**Computed static permittivity and lattice parameter c of crystals of space group P4/nmm**

Listed are 6 crystals of space group P4/nmm with their static permittivity and lattice parameter c, all calculated with PBE as implemented in Quantum ESPRESSO.

```
crystal,static relative permittivity,c (Å)
CsNaTe,9.2,8.68
CsNaSe,9.8,8.23
CsNaS,10.2,7.97
BaHCl,9.7,7.28
PbBrCl,43.0,7.23
CaClF,12.3,6.96
```

The lattice parameter c tends to run against the static permittivity: a higher static permittivity usually comes with a smaller lattice parameter c. CsNaSe and BaHCl go against this tendency: CsNaSe has the higher static permittivity (9.8 against 9.7), yet its lattice parameter c is larger (8.23 Å against 7.28 Å).